## Calculated change in volume per atom, distance to the site's neighbours and maximum gap near the Fermi level for point defects in crystals that contain nitrogen

This table contains 9 point defects in crystals that contain nitrogen with their change in volume per atom, distance to the site's neighbours and maximum gap near the Fermi level, calculated with PBE in VASP 6.6.1.

| crystal | crystal structure | defect | change in volume (%) | mean distance to neighbours (Å) | max. gap near the Fermi level (eV) |
|---|---|---|---|---|---|
| P3N5 | Imm2 | 8.33% Si | 0.8 | 1.708 | 2.602 |
| AlN | wurtzite | Si-doped, cell of 48 atoms | 0.2 | 1.795 | 3.992 |
| BaSi6N8 | Imm2 | 6.25% C | 1.2 | 1.822 | 2.483 |
| NaLiSi2Ge2N6 | Cm | 16.7% C | 2.6 | 1.877 | 2.329 |
| AlGa2N3 | Cm | 16.7% C | 2.1 | 2.010 | 1.373 |
| ZnSiN2 | P3m1 | In-doped, cell of 36 atoms | 2.7 | 2.106 | 0.468 |
| SrMg2N2 | P-3m1 | C-doped, cell of 30 atoms | 1.4 | 2.290 | 1.252 |
| Sc3In2N5 | C2/m | C-doped, cell of 30 atoms | 0.8 | 2.320 | 0.931 |
| Al3GaP2N2 | Pm | Sb-doped, cell of 32 atoms | 2.4 | 2.545 | 0.207 |

Crystals with a larger maximum gap near the Fermi level tend to have a smaller distance to the site's neighbours. Si-doped AlN and P3N5 with 8.33% Si do not follow this tendency. The maximum gap near the Fermi level of Si-doped AlN is larger (3.992 eV vs. 2.602 eV), yet its distance to the site's neighbours is larger than that of P3N5 with 8.33% Si (1.795 Å vs. 1.708 Å). The largest value of maximum gap near the Fermi level belongs to Si-doped AlN (3.992 eV), the smallest to Sb-doped Al3GaP2N2 (0.207 eV).